The elastic constant C44 and Young's modulus of 12 crystals that contain lithium were computed with SevenNet-l3i5 in SevenNet. The table collects the results.

```json
[
  {"crystal": "NaLi2F3", "structure": "I4/mmm", "C44 (GPa)": 32, "Young's modulus (GPa)": 81},
  {"crystal": "LiHf4CuS8", "structure": "F-43m", "C44 (GPa)": 24, "Young's modulus (GPa)": 56},
  {"crystal": "LiDy4Cd2Re", "structure": "R-3m", "C44 (GPa)": 11, "Young's modulus (GPa)": 32},
  {"crystal": "NaLiS2", "structure": "P6_3/mmc", "C44 (GPa)": 8, "Young's modulus (GPa)": 13},
  {"crystal": "Li4Mg2GaAu", "structure": "R3m", "C44 (GPa)": 10, "Young's modulus (GPa)": 30},
  {"crystal": "LiTaNbAgO6", "structure": "R3", "C44 (GPa)": 23, "Young's modulus (GPa)": 92},
  {"crystal": "LiPbBr3", "structure": "cubic perovskite", "C44 (GPa)": 2, "Young's modulus (GPa)": 17},
  {"crystal": "Li2NbPO6", "structure": "R3", "C44 (GPa)": 17, "Young's modulus (GPa)": 99},
  {"crystal": "LiAlO2", "structure": "R-3m", "C44 (GPa)": 54, "Young's modulus (GPa)": 224},
  {"crystal": "LiRePb2O6", "structure": "Fm-3m", "C44 (GPa)": 37, "Young's modulus (GPa)": 65},
  {"crystal": "LiDy4Cd2Fe", "structure": "R-3m", "C44 (GPa)": 10, "Young's modulus (GPa)": 30},
  {"crystal": "Li2NbSbS6", "structure": "R-3", "C44 (GPa)": 21, "Young's modulus (GPa)": 43}
]
```

The highest Young's modulus in the table is that of LiAlO2, 224 GPa. The lowest is that of NaLiS2, 13 GPa. The Young's modulus tends to be higher in crystals whose elastic constant C44 is higher. For LiHf4CuS8 and Li2NbPO6 the order is not as expected. LiHf4CuS8 has a higher elastic constant C44 (24 GPa against 17 GPa) and a lower Young's modulus (56 GPa against 99 GPa). The 4 crystals that contain oxygen have a mean Young's modulus of 120 GPa. The others have a mean of 38 GPa.